**Table of surface energy, density of states near the Fermi level and work function for films that contain nitrogen**

For 13 films that contain nitrogen, the surface energy, density of states near the Fermi level and work function were calculated with PBE in VASP and are given in the table.

| crystal | crystal structure | film | surface energy (J/m²) | DOS within 0.2 eV of the Fermi level (states/eV per atom) | work function (eV) |
|---|---|---|---|---|---|
| Hf3Ti2N5(100) | C2/m | 18.2 Å | 2.50 | 0.45 | 4.1 |
| HfNbCN(11-20) | R3m | 6.4 Å | 2.88 | 0.47 | 3.6 |
| HfNbN2(11-20) | P-6m2 | 6.1 Å | 2.29 | 0.49 | 3.9 |
| VW2N3(010) | Amm2 | 7.1 Å | 2.12 | 0.50 | 4.5 |
| AlCu2IN2(100) | I-4m2 | 5.7 Å | 0.64 | 0.50 | 5.0 |
| WMoN2(11-20) | P6_3/mmc | 5.7 Å | 2.30 | 0.59 | 4.4 |
| In2CN(11-20) | R-3m | 6.7 Å | 1.18 | 0.59 | 4.7 |
| NbMoN2(11-20) | P6_3/mmc | 4.3 Å | 2.46 | 0.59 | 3.8 |
| Ta3Mo3N4(110) | P4mm | 6.5 Å | 2.08 | 0.59 | 3.6 |
| WMoN(110) | P2/m | 7.4 Å | 2.24 | 0.65 | 4.0 |
| CoN(110) | zinc blende | 4.5 Å | 1.16 | 0.70 | 5.1 |
| Nb2MoCN2(11-20) | P-6m2 | 4.4 Å | 2.64 | 0.79 | 3.9 |
| Zr3TiN2(010) | Amm2 | 11.5 Å | 2.14 | 0.84 | 3.4 |

For these crystals, the density of states near the Fermi level shows no clear dependence on the surface energy. For VW2N3(010) and Zr3TiN2(010), the surface energy is almost the same (2.12 J/m², 2.14 J/m²), whereas the density of states near the Fermi level is clearly different (0.50 states/eV per atom, 0.84 states/eV per atom). The highest density of states near the Fermi level in the table is found for Zr3TiN2(010) (0.84 states/eV per atom), the lowest for Hf3Ti2N5(100) (0.45 states/eV per atom). The mean density of states near the Fermi level is 0.47 states/eV per atom for the 3 crystals that contain hafnium and 0.63 states/eV per atom for all others in the table.